## Calculated density of states near the Fermi level and defect formation energy of hydrogen interstitials

Below, 11 hydrogen interstitials are compared by their density of states near the Fermi level and defect formation energy. Every entry is a calculated result, obtained with PBE in VASP 6.6.1.

```
crystal    crystal structure                                                                      defect  DOS within 0.4 eV of the Fermi level (states/eV per atom)  defect formation energy (eV)
NbRu3             Cu3Au type                                            H interstitial, cell of 33 atoms                                                        1.1                          −0.2
Ti8C5                   R-3m                                            H interstitial, cell of 27 atoms                                                        0.5                          −0.9
AlNi                    R-3m  H interstitial, +1.6% biaxial strain in the (0001) plane, cell of 33 atoms                                                        0.5                           0.3
TaNbN                   P31m                                            H interstitial, cell of 28 atoms                                                        0.4                           0.1
TiSi                    Pnma                                            H interstitial, cell of 33 atoms                                                        0.4                           0.2
Ga2Ag                 P4/mmm                                            H interstitial, cell of 25 atoms                                                        0.3                           0.8
HfTa3C4                 R-3m     H interstitial, +3% biaxial strain in the (111) plane, cell of 33 atoms                                                        0.3                           1.4
Pd3PtGe4                  Pm                                            H interstitial, cell of 33 atoms                                                        0.3                           1.0
Sr2TiTaO6             P4/mmm                                            H interstitial, cell of 31 atoms                                                        0.3                           2.8
Ba2VSbO6              P4/mmm                                            H interstitial, cell of 31 atoms                                                        0.2                           0.6
CrSi2                 I4/mmm                                            H interstitial, cell of 28 atoms                                                        0.2                           1.3
```

The defect formation energy ranges from −0.9 eV for the H interstitial in Ti8C5 to 2.8 eV for the H interstitial in Sr2TiTaO6. In general, the defect formation energy falls as the density of states near the Fermi level rises, though not in every case. The H interstitial in HfTa3C4 and the H interstitial in Ba2VSbO6 run against this tendency. The H interstitial in HfTa3C4 has the higher density of states near the Fermi level (0.3 states/eV per atom against 0.2 states/eV per atom), yet its defect formation energy is higher (1.4 eV against 0.6 eV). The defect energies are for neutral defects. They refer to atoms exchanged with the pure elements.